This table contains 10 crystals that contain bismuth. Their formation energy and mean nearest-neighbour distance were not taken from experiment but calculated with MACE-MPA-0 in MACE.

```
crystal,formation energy (eV/atom),mean nearest-neighbour distance (Å)
Bi2Se2O (P4/nmm),-0.7269,2.618
Sc2AlBiO6 (R3),-2.8648,2.019
YBiO3 (P-3m1),-2.4699,2.351
InAg4Bi (P-6m2),0.0635,2.866
BaBiO3 (cubic perovskite),-1.9578,2.395
GaBiO3 (C2/m),-1.6612,1.958
CuBi (NiAs type),0.0928,2.716
NaLaBiI (P4/mmm),-1.0870,3.281
ScBiSO2 (Cmcm),-2.0112,2.323
InBi (CsCl type),0.0573,3.368
```

- Of all entries, InBi has the largest mean nearest-neighbour distance, at 3.368 Å, and GaBiO3 the smallest, at 1.958 Å.
- A tendency is seen for the mean nearest-neighbour distance to be larger where the formation energy is higher.
- An exception to this tendency is GaBiO3: its formation energy is higher than that of YBiO3 (−1.6612 eV/atom against −2.4699 eV/atom), yet its mean nearest-neighbour distance is smaller (1.958 Å against 2.351 Å).